A table of band gap, mean nearest-neighbour distance and lattice parameter c for crystals of space group P4/mmm that contain bromine

For 10 crystals of space group P4/mmm that contain bromine, the band gap, mean nearest-neighbour distance and lattice parameter c were calculated with SCAN in VASP 6.6.1, and the results are collected below. The mean atomic mass in the table is not a result of the calculations but follows directly from the formula.

```
crystal    band gap (eV)  mean nearest-neighbour distance (Å)   c (Å)  mean atomic mass (u)
KBaI2Br              3.8                                3.498  6.1876                 102.0
CsPbI2Br             1.6                                3.305  5.8951                 134.8
RbPbI2Br             1.6                                3.301  5.8729                 125.3
K2PdBr4              1.5                                2.716  4.2638                  72.0
CsSnBrCl2            0.7                                3.037  5.8482                  80.5
CsGeI2Br             0.5                                3.114  5.5515                 107.8
KCdI2Br              0.4                                3.084  5.4565                  97.0
CsSnI2Br             0.4                                3.260  5.8027                 117.1
Mg2SnPBr3            0.0                                2.803  5.6779                  62.6
Ca2SnPBr3            0.0                                2.931  5.8516                  67.1
```

Of the crystals in the table, KBaI2Br has the largest lattice parameter c, at 6.1876 Å, while K2PdBr4 has the smallest, at 4.2638 Å. On the whole, the lattice parameter c is larger where the mean nearest-neighbour distance is larger, although the rule is not strict. CsGeI2Br and Ca2SnPBr3 provide a counterexample. The mean nearest-neighbour distance of CsGeI2Br is larger (3.114 Å against 2.931 Å), but the lattice parameter c of CsGeI2Br is smaller (5.5515 Å against 5.8516 Å). Another counterexample follows from comparing KCdI2Br with Mg2SnPBr3. Although the mean nearest-neighbour distance of KCdI2Br is larger (3.084 Å against 2.803 Å), the lattice parameter c of KCdI2Br is smaller, with 5.4565 Å compared with 5.6779 Å for Mg2SnPBr3. The 3 crystals that contain potassium have a mean lattice parameter c of 5.3026 Å, against 5.7857 Å for the others.